For 14 crystals that contain aluminium, the Poisson's ratio and volume per atom were calculated with MACE-MPA-0 using MACE, and the results are given below.

```
crystal,Poisson's ratio,volume per atom (Å³)
TaAlPt2 (P4/mmm),0.34,15.251
Al2CuPt (P2/m),0.34,14.281
Al2Ga2Sb3P (P-4m2),0.29,27.409
Pr2TiAlO6 (R-3),0.42,11.617
HfAl2SnO6 (R3),0.32,11.103
AlInPt6 (P4/mmm),0.36,15.896
AlGa4SbAs4 (Cm),0.29,24.723
Al7Si7Ge2 (P3m1),0.40,22.942
TaAlCo (Cmmm),0.37,14.271
Al2B2PN3 (Pm),0.30,9.982
Al4CdCuO8 (F-43m),0.32,10.332
Al2In4B2SbAs7 (Amm2),0.33,24.507
Ta2Al5Ru (P4/mmm),0.35,15.553
Al6Cu5Ag (Pmmm),0.39,13.965
```

When the crystals are ordered by volume per atom, the values of the Poisson's ratio show no clear trend.